Calculated quantities: volume per atom and formation energy. Set: 9 crystals of space group Im-3m. Method: mBEEF. Program: VASP.

```
crystal   volume per atom (Å³)  formation energy (eV/atom)
AlNi4Ge3                12.048                      -0.289
MnNi4Ge3                12.065                      -0.246
GaNi4Ge3                12.174                      -0.206
TiNi4Ge3                12.331                      -0.315
InNi4Ge3                13.052                      -0.073
Mg7Pd3                  19.646                      -0.505
In7Pd3                  21.192                      -0.478
Pd3Sn7                  22.186                      -0.309
Na5Li3                  29.605                       0.042
```

The largest value of volume per atom is found for Na5Li3, the smallest for AlNi4Ge3. The two values are 29.605 Å³ and 12.048 Å³. No clear relation between formation energy and volume per atom is seen in this table. For the subset of 5 crystals that contain germanium, the average volume per atom is 12.334 Å³. The complementary subset averages 23.157 Å³.